# Crystals of the CsCl type, calculated volume per atom and longitudinal speed of sound

Each row gives volume per atom and longitudinal speed of sound for one of 12 crystals of the CsCl type. The values come from WC calculations in SIESTA.

```
crystal,volume per atom (Å³),longitudinal speed of sound (km/s)
FeSi,10.312,7.8
CsBr,37.622,2.6
FeRh,13.207,5.8
WMo,15.654,5.8
VMn,11.515,7.6
CaTl,28.415,2.9
LiPd,12.778,4.1
HfRu,16.594,5.1
LuAg,21.367,3.6
TaNb,17.730,4.5
YAg,22.812,4.2
ScRu,16.006,5.6
```

The largest volume per atom is found for CsBr, with 37.622 Å³. The smallest is found for FeSi, with 10.312 Å³. Where the volume per atom is larger, the longitudinal speed of sound is mostly lower. An exception: HfRu has a larger volume per atom than LiPd (16.594 Å³ against 12.778 Å³), yet its longitudinal speed of sound of 5.1 km/s is higher than the 4.1 km/s of LiPd.